Band gaps of crystals that contain oxygen

The band gaps of 14 crystals that contain oxygen were calculated with PBE0 in the unnamed code, and the results are collected in the following table. The crystal structures used here had previously been relaxed with r2SCAN. The mean atomic mass listed in the table is obtained from the formula and does not depend on the calculations.

\begin{tabular}{lrrr}
\hline
crystal & structure & mean atomic mass (u) & band gap (eV) \\
\hline
Sc2NbSbO8 & Cm & 36.0 & 5.69 \\
Sr2GaSbO6 & I4/m & 46.3 & 3.96 \\
Sc2TaNbO8 & I-4 & 41.0 & 5.76 \\
Sn9Pb3O16 & C222 & 69.5 & 1.69 \\
BaSrZr2O6 & P4/mmm & 50.3 & 5.51 \\
LaScFeBiO6 & R3 & 54.5 & 4.25 \\
SrBiClO2 & Cmcm & 72.8 & 5.23 \\
KSbO3 & R-3 & 41.8 & 5.39 \\
BaSrZr2O6 & Cmmm & 50.3 & 5.45 \\
Sc2TaBiO8 & I-4 & 50.7 & 3.79 \\
YPO4 & I4\_1/amd & 30.6 & 8.60 \\
BaSrZr2O6 & Fm-3m & 50.3 & 5.51 \\
BaSrZr2O6 & Amm2 & 50.3 & 5.52 \\
Ba3Ti2SnO9 & Cmmm & 51.4 & 4.55 \\
\hline
\end{tabular}

With 8.60 eV, YPO4 has the largest band gap of all entries, whereas the band gap of Sn9Pb3O16, 1.69 eV, is the smallest. A larger band gap is, for most entries, accompanied by a lower mean atomic mass. The trend does not hold for SrBiClO2 and Sc2TaBiO8. Although the band gap of SrBiClO2, 5.23 eV, is larger than that of Sc2TaBiO8, 3.79 eV, the mean atomic mass of SrBiClO2 (72.8 u) is higher than that of Sc2TaBiO8 (50.7 u).